# Calculated density of states near the Fermi level and surface energy for films that contain gold

Calculations with PBE in CP2K 2026.2 gave the density of states near the Fermi level and surface energy listed here. The table holds 6 films that contain gold.

| crystal | crystal structure | film | DOS within 0.2 eV of the Fermi level (states/eV per atom) | surface energy (J/m²) |
|---|---|---|---|---|
| Au3Pd(100) | C2/m | 9.4 Å | 0.407 | 1.0 |
| Zr2Au(100) | I4/mmm | 6.6 Å | 1.176 | 1.6 |
| Zr4CoAu(100) | I422 | 6.7 Å | 1.215 | 1.7 |
| AuPdSn2(11-20) | P-3m1 | 8.5 Å | 0.659 | 0.8 |
| Li2AuP(0001) | P6_3/mmc | 15.6 Å | 0.069 | 0.4 |
| YAuPb(110) | half-Heusler | 14.3 Å | 0.388 | 1.0 |

The highest density of states near the Fermi level in the table belongs to Zr4CoAu(100). The lowest belongs to Li2AuP(0001). There is a tendency here. A higher density of states near the Fermi level mostly means a higher surface energy. Compare AuPdSn2(11-20) with YAuPb(110). AuPdSn2(11-20) has the higher density of states near the Fermi level: 0.659 states/eV per atom against 0.388 states/eV per atom. Its surface energy is lower, though: 0.8 J/m² against 1.0 J/m².